This table gives calculated maximum atomic spin moment and gap between filled and empty levels of 8 point defects in crystals that contain gallium. The calculations were done with PBE0@PBE in GPAW 26.7.0. The calculations start from structures that had already been relaxed with PBE.

| crystal | crystal structure | defect | max. spin moment of an atom (μB) | gap between filled and empty levels (eV) |
|---|---|---|---|---|
| Al5GaN6 | Cm | Al vacancy (site 4 of 5), cell of 35 atoms | 0.2 | 1.3 |
| GaInN2 | R3m | In vacancy, cell of 27 atoms | 0.3 | 1.4 |
| GaAlN2 | P3m1 | Ga vacancy, cell of 35 atoms | 0.2 | 1.2 |
| MgGa2O4 | spinel | Mg vacancy, cell of 27 atoms | 0.3 | 1.9 |
| CaGa4O7 | C2/c | Ga vacancy (site 1 of 2), cell of 23 atoms | 0.5 | 2.2 |
| AlGaF6 | R-3 | F interstitial, cell of 33 atoms | 0.6 | 4.9 |
| YGa9In2N12 | P1 | Ga vacancy (site 4 of 9), cell of 23 atoms | 0.3 | 1.4 |
| CsGaS2 | C2/c | Cs interstitial, cell of 33 atoms | 0.2 | 1.7 |

At 4.9 eV, the gap between filled and empty levels of the F interstitial in AlGaF6 is the largest in the table. At 1.2 eV, that of the Ga vacancy in GaAlN2 is the smallest. A larger maximum atomic spin moment tends to come with a larger gap between filled and empty levels. The In vacancy in GaInN2 and the Cs interstitial in CsGaS2 go against this. The In vacancy in GaInN2 has the larger maximum atomic spin moment (0.3 μB against 0.2 μB), yet its gap between filled and empty levels, 1.4 eV, is smaller than that of the Cs interstitial in CsGaS2, 1.7 eV. The mean gap between filled and empty levels is 1.3 eV among the 4 crystals that contain nitrogen and 2.7 eV among the others.